## Crystals of 5 elements: formation energy, volume per atom, density and band gap

Calculated with rev-vdW-DF2 in Quantum ESPRESSO 7.5, the formation energy, volume per atom, density and band gap of 10 crystals of 5 elements are listed here.

| crystal | formation energy (eV/atom) | volume per atom (Å³) | density (g/cm³) | band gap (eV) |
|---|---|---|---|---|
| BaCSNCl (P2_1/m) | -1.2572 | 23.1 | 3.325 | 4.0 |
| PbCSNCl (P2_1/m) | -0.3885 | 20.7 | 4.829 | 2.8 |
| Ge3SnAsS2Cl (Pm) | -0.3064 | 23.6 | 4.498 | 0.5 |
| Ge2Sn2AsS2Cl (Pm) | -0.3890 | 24.3 | 4.763 | 0.3 |
| Bi2Sb2TeSe2S3 (Pm) | -0.3476 | 27.5 | 6.296 | 0.3 |
| Bi4Sb4TeSe5S6 (Pm) | -0.3570 | 27.1 | 6.253 | 0.2 |
| TaNbWMoSe8 (Pmm2) | -0.7203 | 21.3 | 7.687 | 0.0 |
| ReWMo2P4I4 (Pm) | -0.0516 | 22.1 | 7.465 | 0.0 |
| NbReWMoS8 (Pmm2) | -0.9310 | 17.9 | 6.308 | 0.0 |
| NbW2Mo3Se6S6 (P-62m) | -0.8665 | 19.3 | 6.749 | 0.0 |

For PbCSNCl and Ge2Sn2AsS2Cl the densities are nearly equal, 4.829 g/cm³ and 4.763 g/cm³, while the band gaps differ clearly, 2.8 eV and 0.3 eV. Density and band gap tend to move in opposite directions in this table.

An exception is PbCSNCl. Its density, 4.829 g/cm³, is higher than that of Ge3SnAsS2Cl, 4.498 g/cm³, but its band gap, 2.8 eV, is larger than the 0.5 eV of Ge3SnAsS2Cl. For the 4 crystals that contain chlorine, the band gap averages 1.9 eV. The remaining crystals average 0.1 eV.